Crystals of two elements and their computed volumes per atom

For 10 crystals of two elements, we calculated volumes per atom with SCAN as implemented in VASP 6.6.1, and the results are collected below. The mean atomic mass simply comes from the formula and is not an output of the calculations.

```
crystal,structure,volume per atom (Å³),mean atomic mass (u)
ZnS,wurtzite,19.39,48.7
HfSb2,P4/nmm,23.72,140.7
CoO,WC type,9.23,37.5
CoP,P4/mmm,10.81,45.0
CsMg3,Pmm2,37.72,51.5
HfBe2,P6/mmm,12.87,65.5
ScSi,rock salt,20.36,36.5
BaTe,rock salt,44.31,132.5
MgO,WC type,9.51,20.2
GaSb,zinc blende,28.62,95.7
```

- The volume per atom runs from 9.23 Å³ for CoO up to 44.31 Å³ for BaTe.
- As a rule, crystals with a higher mean atomic mass here also have a larger volume per atom, though not every pair follows it.
- The tendency does not hold for HfSb2 compared with CsMg3. Although the mean atomic mass of HfSb2 is higher, at 140.7 u against 51.5 u, its volume per atom of 23.72 Å³ is smaller than the 37.72 Å³ of CsMg3.